### Lattice parameter a and density of crystals of space group F-43m that contain oxygen: Calculated Values

For 8 crystals of space group F-43m that contain oxygen, the lattice parameter a and density were calculated with PET-OMat-S using UPET 0.3.1, and the table gives the results. No calculation enters the mean atomic mass, which the formula alone fixes.

```
crystal     mean atomic mass (u)  a (Å)  density (g/cm³)
KEuHfWO6                    64.9   8.17              7.9
SrCaTaRuO6                  50.6   7.97              6.6
SrCaZrHfO6                  49.3   8.27              5.8
SrCaZrFeO6                  37.1   8.01              4.8
HfSiO4                      45.1   8.24              3.2
TiGeO4                      30.7   8.22              2.2
ZrSiO4                      30.6   8.29              2.1
TiSiO4                      23.3   7.95              1.8
```

The mean atomic mass and the density mostly rise together across the table. Compare HfSiO4 with SrCaZrFeO6: the mean atomic mass is 45.1 u against 37.1 u, while the density is 3.2 g/cm³ against 4.8 g/cm³, so HfSiO4 has the lower density despite the higher mean atomic mass.

Heavier atoms would raise the density of HfSiO4, but they take up more room: 23.3 Å³ per atom for HfSiO4, 12.9 Å³ for SrCaZrFeO6. As density is mean atomic mass over volume per atom, the volume wins and HfSiO4 is less dense. Of the crystals listed, 3 contain silicon. Their mean density is 2.4 g/cm³, while that of the others is 5.5 g/cm³. In the series TiSiO4 1.8 g/cm³, ZrSiO4 2.1 g/cm³, HfSiO4 3.2 g/cm³, one element moves down a group, and the density rises at each step. KEuHfWO6 has the highest density, 7.9 g/cm³, while TiSiO4 has the lowest, 1.8 g/cm³.